Table: volume per atom, maximum atomic spin moment and lattice parameter c for crystals of space group Pbcm that contain oxygen

Here are the calculated volume per atom, maximum atomic spin moment and lattice parameter c for 7 crystals of space group Pbcm that contain oxygen, obtained with PBE+U in VASP. The mean atomic mass in the table is not a calculated result. It follows from the formula.

| crystal | volume per atom (Å³) | max. spin moment of an atom (μB) | mean atomic mass (u) | c (Å) |
|---|---|---|---|---|
| GdZrAgO4 | 15.5 | 6.84 | 60.0 | 5.64 |
| KYMnO4 | 13.3 | 3.07 | 35.3 | 5.37 |
| CsYCrO4 | 15.6 | 2.11 | 48.3 | 5.52 |
| KLaVO4 | 14.4 | 0.99 | 41.8 | 5.55 |
| KVO3 | 17.0 | 0.00 | 27.6 | 5.78 |
| VTlO3 | 18.1 | 0.00 | 60.7 | 5.83 |
| CsVO3 | 20.9 | 0.00 | 46.4 | 5.88 |

The lattice parameter c ranges from 5.37 Å for KYMnO4 to 5.88 Å for CsVO3. There is a tendency for the lattice parameter c to be larger in crystals whose volume per atom is larger. Compare CsYCrO4 with GdZrAgO4: volume per atom 15.6 Å³ against 15.5 Å³, lattice parameter c 5.52 Å against 5.64 Å. The volume per atom of CsYCrO4 is larger, and still its lattice parameter c is smaller.